## Films that contain silicon, mean nearest-neighbour distance and surface energy

Below are 8 films that contain silicon with their mean nearest-neighbour distance and surface energy. All values were calculated in UPET at the PET-MAD-S 1.6 level.

| crystal | crystal structure | film | mean nearest-neighbour distance (Å) | surface energy (J/m²) |
|---|---|---|---|---|
| CaSi2(11-20) | R-3m | 5.8 Å | 2.558 | 0.8 |
| TiVCo2Si2(100) | Pmn2_1 | 5.4 Å | 2.300 | 2.9 |
| VSi2(0001) | P6_422 | 8.4 Å | 2.458 | 2.3 |
| MgSiN2(110) | I-42d | 8.2 Å | 1.785 | 2.2 |
| W3Si4Ge2(010) | C2/m | 6.9 Å | 2.565 | 2.0 |
| TiSiGe(010) | P2_1/c | 7.3 Å | 2.463 | 1.8 |
| ZnSiP2(11-20) | R3m | 3.8 Å | 2.188 | 0.6 |
| SiGe2Pb(11-20) | R3m | 6.2 Å | 2.496 | 0.7 |

The mean nearest-neighbour distance does not follow the surface energy in any obvious way across these crystals. Range of mean nearest-neighbour distance: from 1.785 Å for MgSiN2(110) up to 2.565 Å for W3Si4Ge2(010).